### Results for crystals of three elements: maximum zone-centre phonon frequency without LO shift and density of states near the Fermi level

For 6 crystals of three elements I calculated the maximum zone-centre phonon frequency without LO shift and density of states near the Fermi level with r2SCAN, using VASP, and the following table sets out the results.

| crystal | structure | max. phonon at Γ, no LO shift (cm⁻¹) | DOS within 0.2 eV of the Fermi level (states/eV per atom) |
|---|---|---|---|
| Hg2TeS | R3m | 234.64 | 0.063 |
| BaZrN2 | R-3m | 578.71 | 0.077 |
| GeSn2C | P-4m2 | 479.66 | 0.094 |
| MnAuSn | half-Heusler | 156.78 | 0.276 |
| InNi4Ge3 | Im-3m | 243.92 | 0.453 |
| Nb2AlCu | Pmmm | 351.81 | 0.561 |

I can make out no clear relation between density of states near the Fermi level and maximum zone-centre phonon frequency without LO shift in this table. I find the highest density of states near the Fermi level for Nb2AlCu, at 0.561 states/eV per atom, and the lowest for Hg2TeS, at 0.063 states/eV per atom.